## Computed values: formation energy, bulk modulus, density and Young's modulus of crystals of four elements

MACE was used with MACE-MPA-0 to calculate the formation energy, bulk modulus, density and Young's modulus of 9 crystals of four elements. The table gives the results.

```
crystal,formation energy (eV/atom),bulk modulus (GPa),density (g/cm³),Young's modulus (GPa)
Ta2V3CN4 (P3m1),-0.778,268.5,9.9,236.1
HfSi2GeO8 (Pmmm),-2.595,230.0,6.2,344.2
ScAl5In2N8 (P2/m),-0.857,220.8,5.4,323.9
Au6Pt6WMo3 (I4mm),0.222,188.5,17.5,123.2
YAl4In3O12 (R3),-2.577,181.6,5.5,214.2
Hf2Ti2CN (I-4m2),-0.951,171.5,9.2,234.2
YScIn2N4 (C2/m),-0.761,139.8,6.7,194.9
Mn3Fe2CoPt2 (C2/m),-0.038,136.7,11.4,184.3
PtPbTeS (R3m),-0.220,55.9,9.6,27.0
```

In bulk modulus, Ta2V3CN4 leads the table with 268.5 GPa. PtPbTeS comes last with 55.9 GPa. In most pairs of crystals, the one with the higher bulk modulus also has the higher Young's modulus. Check Au6Pt6WMo3 and Hf2Ti2CN for yourself. Au6Pt6WMo3 has the higher bulk modulus (188.5 GPa, against 171.5 GPa for Hf2Ti2CN), yet its Young's modulus (123.2 GPa) is lower than that of Hf2Ti2CN (234.2 GPa). The mean bulk modulus is 127.0 GPa for the 3 crystals that contain platinum. It is 202.0 GPa for the remaining ones.